For 8 point defects in crystals that contain germanium, the density of states near the Fermi level and maximum atomic spin moment below were computed with PBE using VASP 6.6.1.

```
crystal     crystal structure                                            defect  DOS within 0.4 eV of the Fermi level (states/eV per atom)  max. spin moment of an atom (μB)
FeCu2GeS4               I-42m                        Sb-doped, cell of 32 atoms                                                       0.38                             3.088
MnNiGe               P6_3/mmc  16.7% Al, −2% biaxial strain in the (0001) plane                                                       0.67                             2.733
Mn2AlInGe2               P4mm                                            25% Si                                                       0.53                             2.079
Si2GeC                    R3m                         V-doped, cell of 28 atoms                                                       0.27                             1.963
VGe3                    Pm-3n                                          16.7% Si                                                       0.62                             1.473
CoMoGe                  P-62m                        As-doped, cell of 27 atoms                                                       1.02                             0.841
Co8Si3Ge                   Pm                  N interstitial, cell of 25 atoms                                                       0.89                             0.676
TiCoGe                  P-62m                  N interstitial, cell of 28 atoms                                                       0.76                             0.449
```

At the extremes of density of states near the Fermi level stand As-doped CoMoGe with 1.02 states/eV per atom and V-doped Si2GeC with 0.27 states/eV per atom. Crystals with a larger maximum atomic spin moment mostly have a lower density of states near the Fermi level. Compare MnNiGe with 16.7% Al and V-doped Si2GeC: the maximum atomic spin moment is 2.733 μB against 1.963 μB, so larger for MnNiGe with 16.7% Al, but the density of states near the Fermi level of MnNiGe with 16.7% Al, 0.67 states/eV per atom, is higher than the 0.27 states/eV per atom of V-doped Si2GeC. Averaged over the 3 crystals that contain cobalt, the density of states near the Fermi level is 0.89 states/eV per atom, against 0.49 states/eV per atom for the remainder.